**Calculated volume per atom, bulk modulus and shear modulus of crystals of space group Fdd2**

The table below gives the calculated volume per atom, bulk modulus and shear modulus of 7 crystals of space group Fdd2, obtained with PET-OMAD-S in UPET.

```
crystal    volume per atom (Å³)  bulk modulus (GPa)  shear modulus (GPa)
As2Se5                     29.0                   6                 6.08
AlGaInAs3                  24.5                  60                31.17
TiAl3WSn                   19.3                  91                47.19
Nb4AsP3                    16.0                 172                89.16
TaNb2P3                    15.5                 185                98.54
NaLiH4N2                    9.1                  21                15.09
Al2O3                       8.4                 209               131.61
```

The order by shear modulus matches the order by bulk modulus without exception. Al2O3 has the highest bulk modulus in the table (209 GPa), and As2Se5 the lowest bulk modulus (6 GPa).